Density and mean nearest-neighbour distance across a set of crystals that contain tungsten

Using VASP 6.6.1 with r2SCAN+D3(BJ), I calculated the density and mean nearest-neighbour distance of 12 crystals that contain tungsten, as listed below. Unlike the other columns, the mean atomic mass came from the formula alone.

| crystal | density (g/cm³) | mean atomic mass (u) | mean nearest-neighbour distance (Å) |
|---|---|---|---|
| WTeSe (R3m) | 9.441 | 130 | 2.6008 |
| W2TeSe3 (P3m1) | 9.351 | 122 | 2.5657 |
| WMoTe2Se2 (P-6m2) | 8.394 | 115 | 2.6256 |
| NbWTe2Se2 (P3m1) | 8.035 | 115 | 2.6309 |
| TaWTe2S2 (P-6m2) | 8.544 | 114 | 2.5990 |
| TaWSe4 (P-3m1) | 8.822 | 113 | 2.5609 |
| WSe3 (P4/mbm) | 4.922 | 105 | 2.2934 |
| W4Se3S5 (Pm) | 8.259 | 94 | 2.4343 |
| W4Se3S5 (Cm) | 8.274 | 94 | 2.4335 |
| WMoTeS3 (Cm) | 7.010 | 84 | 2.4520 |
| NbVWS8 (Cm) | 3.260 | 53 | 2.1915 |
| Ti2WMoS8 (Pm) | 4.770 | 53 | 2.4106 |

WTeSe had the highest density in the table (9.441 g/cm³), and NbVWS8 had the lowest density (3.260 g/cm³). There was a general tendency for a higher mean atomic mass to go with a higher density.

NbWTe2Se2 and TaWSe4 did not fit this. The mean atomic mass of NbWTe2Se2 was higher (115 u against 113 u), but its density was lower, 8.035 g/cm³ against 8.822 g/cm³. TaWSe4 had the lighter atoms, yet NbWTe2Se2 was less dense. The reason was the larger volume per atom of NbWTe2Se2, 23.8 Å³ compared with 21.4 Å³, since density is the mean atomic mass divided by the volume per atom. The 8 crystals that contain selenium had a mean density of 8.187 g/cm³, against 5.896 g/cm³ for the rest.